For 10 crystals of space group P-4m2 that contain oxygen, the volume per atom, formation energy and net spin moment per atom were computed at the PBE+U level with VASP. The results are collected in the table. The mean atomic mass given in the table is derived from the formula, not from the calculations.

```
crystal       mean atomic mass (u)  volume per atom (Å³)  formation energy (eV/atom)  net moment per atom (μB)
CsMn4O5F                        41                 13.50                      -1.827                       0.0
BaMn4O6                         41                 12.46                      -1.921                       0.0
Fe9Co3O16                       33                 11.10                      -1.640                       1.0
MgCr8Fe3O16                     31                 11.07                      -2.289                       0.4
Mn5Zn3Ni4O16                    34                 10.84                      -1.668                       0.9
Zn3Fe4Co5O16                    35                 10.35                      -1.594                       0.6
Cr3Ni9O16                       34                 10.29                      -1.409                       0.2
CoNi9Cu2O16                     35                 10.13                      -1.053                       0.0
CoNi11O16                       34                 10.09                      -1.073                       0.0
CaCo11O16                       34                  9.95                      -1.506                       0.1
```

The formation energy ranges from -2.289 eV/atom for MgCr8Fe3O16 to -1.053 eV/atom for CoNi9Cu2O16. The volume per atom is mostly smaller where the formation energy is higher. An exception is formed by CsMn4O5F and MgCr8Fe3O16: the formation energy of CsMn4O5F (-1.827 eV/atom) is higher than that of MgCr8Fe3O16 (-2.289 eV/atom), yet its volume per atom (13.50 Å³) is larger than that of MgCr8Fe3O16 (11.07 Å³). The tendency is likewise not followed by CoNi9Cu2O16 and CaCo11O16. The higher formation energy is found for CoNi9Cu2O16 (-1.053 eV/atom, compared with -1.506 eV/atom for CaCo11O16), while the volume per atom of CoNi9Cu2O16, 10.13 Å³, is larger than that of CaCo11O16, 9.95 Å³. A mean formation energy of -1.301 eV/atom is found for the 4 crystals that contain nickel, compared with -1.796 eV/atom for the remainder.